The distance to the site's neighbours and change in volume per atom shown for these 13 point defects in crystals that contain nickel are calculated values, obtained with PBEsol in the unnamed code.

| crystal | crystal structure | defect | mean distance to neighbours (Å) | change in volume (%) |
|---|---|---|---|---|
| Al4NiIr2Ru | R-3m | 3.57% Fe | 2.57 | -0.06 |
| NiCu | R-3m | 6.25% Li | 2.49 | 0.25 |
| CsNiCl3 | P6_3/mmc | 12.5% Cu | 2.43 | 0.44 |
| Co3Ni2Si10 | C2/m | Zn-doped, cell of 45 atoms | 2.41 | 0.47 |
| MnFeCo2Ni4 | Pmm2 | 25% Cu | 2.49 | 0.63 |
| NiSi2 | fluorite | Mg-doped, cell of 48 atoms | 2.46 | 0.70 |
| NiCuPd4Sn2 | Pmmm | Ag-doped, cell of 32 atoms | 2.79 | 1.62 |
| ThInNi | P-62m | 16.7% Pt | 2.98 | 1.67 |
| NiPtSi2 | Pm | 16.7% Ge | 2.71 | 1.82 |
| TiNiSi | half-Heusler | Rh-doped, cell of 24 atoms | 2.46 | 2.05 |
| Ni4W | I4/m | Au-doped, cell of 30 atoms | 2.60 | 2.06 |
| Co2NiSi6 | I4/mmm | Sn-doped, cell of 36 atoms | 2.44 | 2.22 |
| HfNiSi2 | Pmn2_1 | 25% Pd | 2.52 | 2.65 |

At the top stands HfNiSi2 with 25% Pd, whose change in volume per atom of 2.65 % is the largest in the table. At the other end lies Al4NiIr2Ru with 3.57% Fe, at -0.06 %. There is no obvious trend linking change in volume per atom to distance to the site's neighbours among these crystals.